# Maximum shift of a host atom, density of states near the Fermi level and defect formation energy of hydrogen interstitials in crystals that contain nitrogen

The following values of maximum shift of a host atom, density of states near the Fermi level and defect formation energy were obtained by calculation for 16 hydrogen interstitials in crystals that contain nitrogen. All calculations used PBEsol as implemented in VASP 6.6.1.

```
crystal     crystal structure                                                                     defect  max. shift of a host atom (Å)  DOS within 0.4 eV of the Fermi level (states/eV per atom)  defect formation energy (eV)
TaWN2                    Pmm2                                           H interstitial, cell of 33 atoms                          0.100                                                      0.385                         1.709
Zr3HfN4                 Pm-3m                                           H interstitial, cell of 33 atoms                          0.132                                                      0.296                         1.344
HfTiCN                 P4/mmm                                           H interstitial, cell of 33 atoms                          0.181                                                      0.297                         1.333
TaN                 NiAs type                                           H interstitial, cell of 37 atoms                          0.072                                                      0.258                         1.328
Zr2HfN3                I4/mmm                                           H interstitial, cell of 31 atoms                          0.104                                                      0.298                         1.291
Hf3C2N                   Immm                                           H interstitial, cell of 31 atoms                          0.092                                                      0.196                         1.247
Zr2Hf3N5                 R-3m                                           H interstitial, cell of 31 atoms                          0.139                                                      0.298                         1.241
Zr3CN2                  P-3m1                                           H interstitial, cell of 25 atoms                          0.096                                                      0.281                         1.127
TaNb3N4                 P-6m2                                           H interstitial, cell of 25 atoms                          0.058                                                      0.096                         0.768
ZrHfN2                  P-6m2                                           H interstitial, cell of 37 atoms                          0.040                                                      0.234                         0.579
Zr2HfNb3N6               Amm2                                           H interstitial, cell of 25 atoms                          0.020                                                      0.288                         0.493
ZrMoN2                  P-6m2                                           H interstitial, cell of 33 atoms                          0.081                                                      0.414                         0.454
YSc2N3                  P-3m1                                           H interstitial, cell of 37 atoms                          0.143                                                      0.067                         0.415
FeN                     I-4m2  H interstitial, +2.4% biaxial strain in the (001) plane, cell of 33 atoms                          0.985                                                      0.501                         0.344
Ta2Nb3CN4                  Cm                                           H interstitial, cell of 31 atoms                          0.055                                                      0.240                         0.028
ZnSnN2                  P-6m2                                           H interstitial, cell of 33 atoms                          0.682                                                      0.050                        −0.504
```

The values of the maximum shift of a host atom and of the density of states near the Fermi level appear unrelated in this table. The maximum shift of a host atom ranges from 0.020 Å for the H interstitial in Zr2HfNb3N6 to 0.985 Å for the H interstitial in FeN.